Crystals of space group P-4m2: formation energy and elastic constant C13

The table lists the formation energy and elastic constant C13 of 10 crystals of space group P-4m2, calculated with SevenNet-0 in SevenNet.

```
crystal     formation energy (eV/atom)  C13 (GPa)
Ca2FeMoSi2                      -0.415         30
In6AsP5                         -0.216         39
Ga2SbP                          -0.228         43
Al2SbAs                         -0.324         46
MgZnCd2O4                       -1.526         99
MnFeNi3Pd3                      -0.047        103
TiAl2Co2Ni                      -0.037        122
TaSiC2                          -0.048        129
MoSiC2                           0.203        165
Co3Rh3WMo                       -0.133        202
```

The formation energy ranges from -1.526 eV/atom for MgZnCd2O4 to 0.203 eV/atom for MoSiC2. Crystals with a higher elastic constant C13 tend to have a higher formation energy. MgZnCd2O4 and In6AsP5 run against this tendency. Although the elastic constant C13 of MgZnCd2O4 is higher, 99 GPa as against 39 GPa, its formation energy (-1.526 eV/atom) is lower than that of In6AsP5 (-0.216 eV/atom).